Computed net spin moments per atom for crystals that contain iron

Using VASP at the LDA level, I obtained the net spin moments per atom of 14 crystals that contain iron, as listed below. Before these calculations, I relaxed the crystal structures with PBEsol. I obtained the mean atomic mass from the formula of each crystal, not from the calculations.

```
crystal	mean atomic mass (u)	net moment per atom (μB)
FeCu6GeS8 (F-43m)	47.89	0.14
V4Fe7RhSi4 (P-43m)	50.62	0.26
MnFeNi2 (I-4m2)	57.04	0.33
FeSeO4 (Cmcm)	33.14	0.35
CrFe4SiB2 (I4/mcm)	40.64	0.44
LaLuFe2O6 (R32)	52.16	0.51
LaFeBiO (P4/nmm)	104.93	0.60
Fe7RhRe4Si4 (P-43m)	84.44	0.61
FePd3 (Cu3Au type)	93.78	1.04
Fe2CoNi4Pd (Pmmm)	63.98	1.26
Fe5Ni4Pt3 (Pm)	91.60	1.34
InFe3Ir4 (Pmmm)	131.40	1.42
Fe3Co2Pt3 (P-4m2)	108.83	1.51
InFe3Rh4 (Pmmm)	86.75	1.54
```

Among these crystals, the net spin moment per atom of InFe3Rh4 is largest, at 1.54 μB, while that of FeCu6GeS8 is smallest, at 0.14 μB. Crystals with a larger net spin moment per atom mostly have a higher mean atomic mass as well. The tendency does not hold for Fe2CoNi4Pd and LaFeBiO: although the net spin moment per atom of Fe2CoNi4Pd (1.26 μB) is larger than that of LaFeBiO (0.60 μB), the mean atomic mass of Fe2CoNi4Pd (63.98 u) is lower than that of LaFeBiO (104.93 u). Likewise, FeSeO4 has a larger net spin moment per atom than FeCu6GeS8 (0.35 μB against 0.14 μB), but I find its mean atomic mass to be lower: 33.14 u against 47.89 u. Averaged over the 3 crystals that contain silicon, the net spin moment per atom is 0.44 μB. The remaining crystals average 0.91 μB.